**How films with (11-20) faces compare: band gap and surface energy**

The unnamed code was used to compute the band gap and surface energy of 7 films with (11-20) faces with r2SCAN+D3(BJ)-ATM. The table collects the results.

```
crystal,crystal structure,film,band gap (eV),surface energy (J/m²)
Ti2CN(11-20),R-3m,6.0 Å,0.00,3.7
ThLuAl6(11-20),P-6m2,15.7 Å,0.00,1.6
AlGaInP3(11-20),P3m1,9.9 Å,1.36,0.9
ScInN2(11-20),P3m1,3.6 Å,1.82,1.6
CuScO2(11-20),R-3m,8.0 Å,2.47,1.4
LaYO3(11-20),P-3m1,3.8 Å,3.28,1.2
KBrO3(11-20),R3m,8.9 Å,4.67,0.3
```

In most cases, the crystal with the higher surface energy has the smaller band gap. The tendency does not hold for CuScO2(11-20) and AlGaInP3(11-20). With 1.4 J/m² against 0.9 J/m², CuScO2(11-20) has the higher surface energy, but with 2.47 eV against 1.36 eV, its band gap is larger. 3 crystals in the table contain oxygen. Their mean surface energy is 1.0 J/m². For the rest, it is 2.0 J/m². Ti2CN(11-20) has the highest surface energy in the table, at 3.7 J/m². KBrO3(11-20) has the lowest, at 0.3 J/m².